Calculated outward shift of the neighbours, defect formation energy and maximum shift of a host atom of point defects in crystals that contain carbon

We list 9 point defects in crystals that contain carbon in the table below. Each row shows the outward shift of the neighbours, defect formation energy and maximum shift of a host atom of one crystal. These values were computed with PET-OMat-S in UPET.

```
crystal,crystal structure,defect,mean outward shift of neighbours (Å),defect formation energy (eV),max. shift of a host atom (Å)
Si4GeC3,P-43m,"Si vacancy, cell of 31 atoms",-0.420,1.31,1.788
Si8GeC3,P3m1,"C vacancy (site 2 of 3), cell of 35 atoms",-0.238,-2.63,1.534
Si3Ge4C,R3m,"Ge vacancy (site 4 of 4), cell of 31 atoms",-0.332,1.71,0.383
TaNbCN,P3m1,"Nb vacancy, cell of 35 atoms",0.153,2.59,0.299
Nb2VCN2,I4/mmm,"N vacancy, cell of 29 atoms",-0.023,1.61,0.150
Ti3MoSi2C6,C2,"C vacancy (site 1 of 3), cell of 35 atoms",-0.095,1.17,0.136
Ta2Nb3WC3N3,P31m,"Ta vacancy, cell of 35 atoms",0.083,2.95,0.119
Zr5C2N3,R-3m,"Zr vacancy (site 3 of 3), cell of 39 atoms",0.110,3.64,0.111
NbMo3CN3,P3m1,"Nb-on-Mo antisite (site 1 of 3), cell of 32 atoms",0.033,-1.37,0.063
```

The largest outward shift of the neighbours belongs to the Nb vacancy in TaNbCN. The smallest outward shift of the neighbours belongs to the Si vacancy in Si4GeC3. Crystals with a larger outward shift of the neighbours mostly have a smaller maximum shift of a host atom. The Nb vacancy in TaNbCN and the Nb-on-Mo antisite in NbMo3CN3 form an exception. The Nb vacancy in TaNbCN has the larger outward shift of the neighbours of the two, with 0.153 Å against 0.033 Å. Its maximum shift of a host atom, however, is larger, with 0.299 Å against 0.063 Å. The 3 crystals that contain germanium have a mean outward shift of the neighbours of −0.330 Å. The remaining crystals have a mean of 0.043 Å.